The table that follows gives calculated values of density of states near the Fermi level and maximum shift of a host atom for 8 point defects in crystals that contain aluminium. All calculations were run in VASP with r2SCAN.

```
crystal  crystal structure                                                       defect  DOS within 0.4 eV of the Fermi level (states/eV per atom)  max. shift of a host atom (Å)
AlRuW                 P3m1                           W-on-Ru antisite, cell of 27 atoms                                                      0.579                          0.073
Al2Ni            CdI2 type                                 Al vacancy, cell of 26 atoms                                                      0.431                          0.051
Ta3AlC2           P6_3/mmc                           C-on-Al antisite, cell of 48 atoms                                                      0.227                          0.122
TiAl               WC type                                 Al vacancy, cell of 35 atoms                                                      1.026                          0.032
AlRe2B2               Cmmm                                  B vacancy, cell of 24 atoms                                                      0.259                          0.110
Al6CuPt             P4/mmm                          Al-on-Pt antisite, cell of 32 atoms                                                      0.294                          0.092
TiAl3                 C2/m  Ti-on-Al antisite (next to 7 Al and 5 Ti), cell of 24 atoms                                                      0.623                          0.108
NaAlSi              P4/nmm                             O interstitial, cell of 25 atoms                                                      0.128                          0.323
```

Crystals with a higher density of states near the Fermi level tend to have a smaller maximum shift of a host atom. Counter to this trend, the density of states near the Fermi level of the Ti-on-Al antisite in TiAl3 (0.623 states/eV per atom) is higher than that of the Al vacancy in Al2Ni (0.431 states/eV per atom), and yet the maximum shift of a host atom of the Ti-on-Al antisite in TiAl3 (0.108 Å) is larger than that of the Al vacancy in Al2Ni (0.051 Å).